# Calculated band gap, minimum optical phonon frequency, formation energy and birefringence for crystals that contain barium

The following table contains calculated values: the band gap, minimum optical phonon frequency, formation energy and birefringence of 11 crystals that contain barium, obtained with PBEsol in the unnamed code.

<table>
<tr><th>crystal</th><th>structure</th><th>band gap (eV)</th><th>min. optical phonon at Γ (cm⁻¹)</th><th>formation energy (eV/atom)</th><th>birefringence, extraordinary less ordinary index</th></tr>
<tr><td>BaZrAl2O6</td><td>R32</td><td>3.094</td><td>−231.99</td><td>−2.9785</td><td>0.013</td></tr>
<tr><td>Ba3SrTe4</td><td>Pm-3m</td><td>1.484</td><td>40.16</td><td>−1.7666</td><td>0.000</td></tr>
<tr><td>Ba2ScTaO6</td><td>Fm-3m</td><td>3.113</td><td>84.69</td><td>−3.2980</td><td>0.000</td></tr>
<tr><td>BaSrTi2O6</td><td>R3m</td><td>2.128</td><td>82.18</td><td>−3.2350</td><td>−0.057</td></tr>
<tr><td>Ba2YSbO6</td><td>Fm-3m</td><td>3.961</td><td>−62.63</td><td>−2.7714</td><td>0.000</td></tr>
<tr><td>Ba2ZrPbO6</td><td>Fm-3m</td><td>2.359</td><td>−104.08</td><td>−2.5843</td><td>0.000</td></tr>
<tr><td>Ba3Zr2TiO9</td><td>P-3m1</td><td>2.564</td><td>82.43</td><td>−3.3277</td><td>−0.003</td></tr>
<tr><td>Ba3HfSn2O9</td><td>P-3m1</td><td>2.662</td><td>93.50</td><td>−2.6954</td><td>−0.002</td></tr>
<tr><td>BaHfAl2O6</td><td>R32</td><td>3.215</td><td>−238.50</td><td>−2.9648</td><td>0.016</td></tr>
<tr><td>BaZrO3</td><td>cubic perovskite</td><td>3.174</td><td>88.59</td><td>−3.3806</td><td>0.000</td></tr>
<tr><td>BaBiAsO6</td><td>P312</td><td>1.744</td><td>89.64</td><td>−1.6176</td><td>−0.328</td></tr>
</table>

In general, a higher minimum optical phonon frequency goes together with a lower birefringence. BaZrO3 and BaSrTi2O6 form an exception: with minimum optical phonon frequency values of 88.59 cm⁻¹ and 82.18 cm⁻¹, the birefringence of BaZrO3 (0.000) is higher than that of BaSrTi2O6 (-0.057). Of the crystals listed, BaHfAl2O6 has the highest birefringence, 0.016, and BaBiAsO6 the lowest, -0.328. With minimum optical phonon frequency values of 88.59 cm⁻¹ and 89.64 cm⁻¹, BaZrO3 and BaBiAsO6 are close in this respect. Their birefringences, 0.000 and -0.328, are not. Imaginary phonon frequencies are reported in the table as negative values. Any such value shows that the structure is not stable in this form.